The table covers 8 crystals that contain potassium. Its columns give the band gap and effective electron mass, computed with PW91 in FLEUR MaX-R8.1. The geometries come from an earlier relaxation with PBE. Mean atomic mass comes from the chemical formula alone. No calculation was needed for it.

| crystal | structure | mean atomic mass (u) | band gap (eV) | electron mass (mₑ) |
|---|---|---|---|---|
| K2SiF6 | Fm-3m | 24.5 | 7.3 | 0.58 |
| CsKF2 | R-3m | 52.5 | 5.7 | 0.47 |
| RbKZn2F6 | Fm-3m | 36.9 | 3.7 | 0.43 |
| KLaTi2O6 | Fm-3m | 37.0 | 1.8 | 0.59 |
| CsKAgSbCl6 | F-43m | 61.4 | 1.3 | 0.35 |
| KSbS2 | R-3m | 56.2 | 1.0 | 0.25 |
| K4AgAuBi2 | C2/m | 109.9 | 0.8 | 0.20 |
| K2AgBi | Cmcm | 98.8 | 0.7 | 0.16 |

The effective electron mass ranges from 0.16 mₑ for K2AgBi to 0.59 mₑ for KLaTi2O6. Compare the band gap with the effective electron mass. In most cases the crystal whose band gap is larger also has the larger effective electron mass. CsKF2 is an exception. Its band gap is larger than that of KLaTi2O6 (5.7 eV against 1.8 eV). Yet its effective electron mass is smaller: 0.47 mₑ against 0.59 mₑ. 3 crystals in the table contain silver. Their mean effective electron mass is 0.24 mₑ. The rest average 0.46 mₑ. Measured band gaps are usually larger than those calculated with PW91.